A table of crystals of space group R-3m: density of states near the Fermi level and Fermi velocity

Using AM05 in SIESTA, we calculated the density of states near the Fermi level and Fermi velocity of 8 crystals of space group R-3m, and the results are collected in the table below. Before any of these values were calculated, the structures were relaxed using r2SCAN. Mean atomic masses come straight from the formulae rather than from the calculations.

```
crystal  DOS within 0.2 eV of the Fermi level (states/eV per atom)  mean Fermi velocity (×10⁵ m/s)  mean atomic mass (u)
VGaS2                                                         0.51                             4.3                 46.20
Zr2C                                                          0.54                             3.8                 64.82
Hf2C                                                          0.57                             3.9                123.00
Ba2N                                                          0.58                             3.1                 96.22
VGaSe2                                                        0.59                             4.1                 69.65
ZnPdO2                                                        0.68                             3.8                 50.95
CuPdO2                                                        0.78                             3.1                 50.49
FePdO2                                                        1.11                             1.5                 48.57
```

VGaS2 has the highest Fermi velocity in the table, 4.3 ×10⁵ m/s, and FePdO2 the lowest Fermi velocity, 1.5 ×10⁵ m/s. On the whole, crystals with a higher density of states near the Fermi level have a lower Fermi velocity, though the rule is not strict. One pair that breaks the pattern is VGaSe2 and Zr2C. Although VGaSe2 has a higher density of states near the Fermi level (0.59 states/eV per atom, compared with 0.54 states/eV per atom for Zr2C), its Fermi velocity is higher (4.1 ×10⁵ m/s, compared with 3.8 ×10⁵ m/s). Among the 3 crystals that contain palladium, the mean Fermi velocity comes to 2.8 ×10⁵ m/s, whereas the other crystals average 3.8 ×10⁵ m/s.